Scope: 13 crystals that contain phosphorus. Quantities: effective hole mass, effective electron mass and band gap. All were calculated with GLLB-SC in GPAW 26.7.0. All geometries come from a prior relaxation with PBE.

```
crystal    structure  hole mass (mₑ)  electron mass (mₑ)  band gap (eV)
GePSe3        P2_1/c            1.19                 0.8          2.578
InPS4            I-4            1.01                 0.5          4.043
Al2GaInP4         Cm            0.39                 0.3          2.193
MgSiP2         I-42d            0.39                 0.4          2.527
B6PN5             Cm            0.35                 0.5          2.257
MgGeP2         I-42d            0.32                 0.5          2.511
Al3As2P         P3m1            0.32                 0.3          2.495
GaAlP2           R3m            0.30                 0.3          2.683
AlGa4P5         Imm2            0.27                 0.3          2.608
AlGa6InP8         Pm            0.26                 0.2          2.254
AlGaAsP          R3m            0.26                 0.1          1.928
AlIn2P3         P3m1            0.25                 0.1          2.100
Ga8As3P5          Pm            0.21                 0.2          1.571
```

In most cases, a larger effective electron mass goes with a larger effective hole mass. An exception: MgGeP2 has a larger effective electron mass than Al2GaInP4 (0.5 mₑ, 0.3 mₑ), but a smaller effective hole mass (0.32 mₑ, 0.39 mₑ).

For crystals that contain aluminium (7 of them), the average effective hole mass is 0.29 mₑ. For the others it is 0.58 mₑ. The effective hole mass ranges from 0.21 mₑ for Ga8As3P5 to 1.19 mₑ for GePSe3.